**Maximum zone-centre phonon frequency without LO shift and Poisson's ratio for a set of crystals of space group C2**

In SevenNet 0.13.0, we ran SevenNet-l3i5 calculations on 7 crystals of space group C2. The table holds the resulting maximum zone-centre phonon frequency without LO shift and Poisson's ratio. The mean atomic mass follows from the formula of each crystal, so it is not a calculated result.

```
crystal      mean atomic mass (u)  max. phonon at Γ, no LO shift (cm⁻¹)  Poisson's ratio
Ti2GeO6                     29.37                                   959            0.109
Sn4Se7S                     88.31                                   309            0.307
Al3BiAs2O12                 35.10                                   945            0.242
ScAlSi2O7                   21.83                                  1061            0.309
AlGa3Ag4Te8                105.53                                   284            0.350
GeC3O8                      19.72                                  1178            0.189
LaYTa2O8                    59.81                                   783            0.309
```

The order by mean atomic mass is the exact reverse of the order by maximum zone-centre phonon frequency without LO shift for every crystal in the table. Of all crystals in the table, GeC3O8 has the highest maximum zone-centre phonon frequency without LO shift (1178 cm⁻¹), and AlGa3Ag4Te8 has the lowest maximum zone-centre phonon frequency without LO shift (284 cm⁻¹).